### Oxygen vacancies in crystals that contain oxygen: outward shift of the neighbours and gap between filled and empty levels

For 13 oxygen vacancies in crystals that contain oxygen we calculated the outward shift of the neighbours and gap between filled and empty levels with PBEsol, using the unnamed code, and collected the results in the table below.

| crystal | crystal structure | defect | mean outward shift of neighbours (Å) | gap between filled and empty levels (eV) |
|---|---|---|---|---|
| Si3GeO8 | P1 | O vacancy (site 2 of 8), cell of 23 atoms | -0.189 | 4.12 |
| ZnNi3O4 | R-3m | O vacancy (next to 4 Ni and 2 Zn), cell of 31 atoms | -0.131 | 0.54 |
| Zn2CdO3 | P3m1 | O vacancy (site 5 of 6), cell of 47 atoms | -0.130 | 0.00 |
| SiGeO4 | Cmmm | O vacancy (next to 2 Ge and 1 Si), −1.5% biaxial strain in the (001) plane, cell of 23 atoms | -0.091 | 2.18 |
| Sc2AlGaO6 | R3 | O vacancy (site 2 of 2), cell of 39 atoms | -0.065 | 2.68 |
| LiAl10CuO16 | P2/m | O vacancy (site 1 of 6), cell of 27 atoms | -0.030 | 1.17 |
| YAlIn2O6 | R3 | O vacancy (site 2 of 2), cell of 39 atoms | 0.021 | 1.77 |
| LaScFeBiO6 | R3 | O vacancy (4-fold site), cell of 29 atoms | 0.037 | 0.04 |
| Sc2O3 | Ia-3 | O vacancy, cell of 39 atoms | 0.039 | 0.78 |
| MgMnTeO6 | P312 | O vacancy, cell of 26 atoms | 0.061 | 0.87 |
| BeTeO4 | I-4 | O vacancy, cell of 29 atoms | 0.140 | 1.87 |
| La2ReO5 | P4/n | O vacancy (site 3 of 4), cell of 31 atoms | 0.185 | 0.00 |
| Na3VO4 | I-42m | O vacancy, cell of 31 atoms | 0.199 | 1.62 |

We see no clear connection between the outward shift of the neighbours and the gap between filled and empty levels of these crystals.